### The gap between filled and empty levels and maximum atomic spin moment of point defects in crystals that contain oxygen

For 6 point defects in crystals that contain oxygen we have calculated the gap between filled and empty levels and maximum atomic spin moment with PBE, using CP2K, and the results are collected in the following table. The starting point for these calculations was a set of structures already relaxed with PBEsol.

```
crystal    crystal structure                        defect  gap between filled and empty levels (eV)  max. spin moment of an atom (μB)
SnSiO4                   I-4                          5% F                                      0.98                               0.7
SiO2                P4_2/mnm     P-doped, cell of 24 atoms                                      0.96                               1.0
ScTaPb2O6               Amm2    In-doped, cell of 40 atoms                                      0.33                               0.7
TaNbO5                    Pm                         10% N                                      0.00                               0.7
NaLiNb2O6                 R3  Li vacancy, cell of 39 atoms                                      0.00                               0.1
GaInO3                   R3c    Cd-doped, cell of 40 atoms                                      0.00                               0.1
```

We can see a general tendency here: where the maximum atomic spin moment is larger, the gap between filled and empty levels is mostly larger as well. The tendency does not hold for P-doped SiO2 and SnSiO4 with 5% F. With a larger maximum atomic spin moment (1.0 μB against 0.7 μB), P-doped SiO2 still has a smaller gap between filled and empty levels (0.96 eV against 0.98 eV).